The density and volume per atom given here for 11 crystals of space group Pm that contain arsenic come from PBEsol calculations in GPAW. The formula, not the calculation, gives the mean atomic mass.

| crystal | mean atomic mass (u) | density (g/cm³) | volume per atom (Å³) |
|---|---|---|---|
| In4SbAs2P | 95.2 | 5.49 | 28.828 |
| Ga3InSb2As2 | 89.7 | 5.52 | 26.988 |
| Ga2In2SbAs3 | 89.5 | 5.54 | 26.797 |
| Al2GaInSb3As | 84.8 | 4.95 | 28.488 |
| SbAs2P | 75.6 | 5.57 | 22.535 |
| BaSrAl2As2 | 71.5 | 4.39 | 27.016 |
| Al3Ga2InAs6 | 65.4 | 4.57 | 23.772 |
| Sc2V2AlGaAs2 | 54.8 | 5.60 | 16.234 |
| Al2In2AsN3 | 50.1 | 5.42 | 15.334 |
| Al8As5P3 | 42.7 | 3.22 | 22.015 |
| Al4AsP3 | 34.5 | 2.71 | 21.102 |

The volume per atom is largest for In4SbAs2P and smallest for Al2In2AsN3, at 28.828 Å³ and 15.334 Å³. Volume per atom and mean atomic mass tend to rise together: a larger volume per atom mostly means a higher mean atomic mass. The tendency fails for Al2GaInSb3As compared with Ga3InSb2As2: volume per atom 28.488 Å³ against 26.988 Å³, yet mean atomic mass 84.8 u against 89.7 u, so its mean atomic mass is lower despite its larger volume per atom. Mean volume per atom: 26.727 Å³ for the 5 crystals that contain antimony, 20.912 Å³ for the rest.